**Minimum direct gaps of crystals that contain tin**

With PBE0 in VASP 6.6.1, the minimum direct gaps were calculated for 9 crystals that contain tin. The results are listed in the table. A separate method, PBEsol, was used earlier to relax the structures. The mean atomic mass is not a result of the calculations. It follows from the formula.

```
crystal             mean atomic mass (u)  minimum direct gap (eV)
Li2SnN2 (P-3m1)                       32                      4.2
SnSiO4 (Cmmm)                         35                      4.8
SrAl2SnO6 (R32)                       36                      2.8
HfSiSn2O8 (Cmm2)                      48                      4.6
Ge3Sn3N8 (R3)                         49                      2.7
SnO2 (P4_2/mnm)                       50                      3.5
Ba3Nb2SnO9 (P-3m1)                    57                      2.7
Sn3N4 (Fd-3m)                         59                      2.3
SiSn (Imm2)                           73                      1.1
```

When the crystals are compared, a higher mean atomic mass is usually matched by a smaller minimum direct gap. Against this tendency, the minimum direct gap of SnSiO4 (4.8 eV) is larger than that of Li2SnN2 (4.2 eV), although SnSiO4 has a higher mean atomic mass (35 u against 32 u). Of all entries, the minimum direct gap of SnSiO4 is largest (4.8 eV). That of SiSn is smallest (1.1 eV).